## Results for crystals of space group Fm-3m: degree of spin polarisation near the Fermi level and maximum atomic spin moment

The table lists the degree of spin polarisation near the Fermi level and maximum atomic spin moment of 10 crystals of space group Fm-3m, calculated with WC in FLEUR MaX-R8.1. The crystal structures were relaxed beforehand with PBEsol. Unlike the other columns, the mean atomic mass comes directly from the formula, not from the calculations.

```
crystal    mean atomic mass (u)  degree of spin polarisation (%)  max. spin moment of an atom (μB)
Fe3Sn                        72                            33.32                               2.6
K2OsBr6                      83                            95.73                               1.2
Mn3Ga                        59                            27.25                               1.1
FeIr7                       175                            25.60                               2.7
Na2OsBr6                     80                            83.76                               1.1
ZrRuPb2O6                    70                            78.48                               1.2
Ba2ZrRuO6                    56                            91.86                               1.2
Li7Mo                        18                            10.48                               2.5
Ba2CoWO6                     61                            99.93                               2.6
Ba2TaRuO6                    65                            69.77                               0.6
```

At the extremes of degree of spin polarisation near the Fermi level lie Ba2CoWO6, with 99.93 %, and Li7Mo, with 10.48 %. The degree of spin polarisation near the Fermi level and the maximum atomic spin moment show no clear relation in this table.